Listed here are 13 crystals that contain tantalum with their minimum optical phonon frequency, volume per atom and maximum zone-centre phonon frequency without LO shift, each obtained from a MACE-MPA-0 calculation in MACE.

| crystal | min. optical phonon at Γ (cm⁻¹) | volume per atom (Å³) | max. phonon at Γ, no LO shift (cm⁻¹) |
|---|---|---|---|
| Ta2AlGa (Cmmm) | 47.77 | 16.6 | 259.4 |
| NaTaO2 (P6_3/mmc) | 63.90 | 11.0 | 607.1 |
| TaW (Cmme) | 78.32 | 17.1 | 175.8 |
| Ta10Si3Ge3 (Fmm2) | 90.40 | 16.2 | 412.4 |
| Ta4NiRu (I422) | 49.62 | 16.4 | 227.1 |
| Mg2ScTaO6 (Pmm2) | −169.75 | 14.0 | 826.5 |
| TiTa5Ru6 (P2/m) | −72.50 | 15.8 | 251.7 |
| ZrTa (R-3m) | −37.81 | 20.4 | 79.4 |
| TaVCo4 (F-43m) | 47.68 | 12.3 | 344.2 |
| Ti3Ta3C4 (P3m1) | −69.50 | 12.8 | 635.9 |
| ZrTaNbRu3 (P4mm) | 56.00 | 16.7 | 188.9 |
| TiTaN (P4/nmm) | 64.55 | 12.7 | 473.6 |
| TaMoO4 (P2_1/c) | −53.51 | 11.4 | 753.1 |

As a rule, a larger volume per atom goes along with a lower maximum zone-centre phonon frequency without LO shift in this table. The trend does not hold for Mg2ScTaO6 and NaTaO2. Although Mg2ScTaO6 has the larger volume per atom (14.0 Å³ against 11.0 Å³), its maximum zone-centre phonon frequency without LO shift is higher: 826.5 cm⁻¹ against 607.1 cm⁻¹. Ti3Ta3C4 and TaVCo4 also go against the tendency. Although the volume per atom of Ti3Ta3C4 is larger (12.8 Å³ against 12.3 Å³), its maximum zone-centre phonon frequency without LO shift of 635.9 cm⁻¹ is higher than the 344.2 cm⁻¹ found for TaVCo4. The largest volume per atom in the table belongs to ZrTa, at 20.4 Å³, and the smallest to NaTaO2, at 11.0 Å³. As a reminder for reading the phonon table: a negative entry marks an imaginary frequency, which shows that the structure is not stable in this form.